Computed work function and density of states near the Fermi level for films that contain platinum

Using the unnamed code, the work function and density of states near the Fermi level were calculated at the r2SCAN+SOC level for 10 films that contain platinum, and the values are summarised in the following table. The structures were not relaxed in this step but had already been optimised with r2SCAN.

```
crystal         crystal structure    film  work function (eV)  DOS within 0.2 eV of the Fermi level (states/eV per atom)
Pt5Rh(110)                 P4/mmm   5.8 Å                 5.6                                                      1.532
PtRu3(100)                   Imm2   8.1 Å                 4.8                                                      1.362
MgPd2Pt5(100)              I4/mmm   9.7 Å                 5.1                                                      1.071
InPt3(311)             Cu3Au type   4.8 Å                 4.8                                                      0.963
NbPt8(001)                 I4/mmm   5.9 Å                 5.3                                                      0.959
PaPt3(0001)              P6_3/mmc  10.1 Å                 4.4                                                      0.671
Al4CuPt(11-20)               R-3m   4.1 Å                 4.5                                                      0.535
Al2Pt(311)           antifluorite  14.2 Å                 4.4                                                      0.404
BaPt4Si4(100)                I4/m  12.7 Å                 4.2                                                      0.340
SrPt2Si(11-20)             P6_222  10.3 Å                 3.7                                                      0.319
```

Pt5Rh(110) shows the highest density of states near the Fermi level (1.532 states/eV per atom) and SrPt2Si(11-20) the lowest (0.319 states/eV per atom). The work function and the density of states near the Fermi level broadly increase together across the table. This tendency is not without exceptions. NbPt8(001) has a larger work function than PtRu3(100) (5.3 eV against 4.8 eV), yet its density of states near the Fermi level is lower (0.959 states/eV per atom against 1.362 states/eV per atom).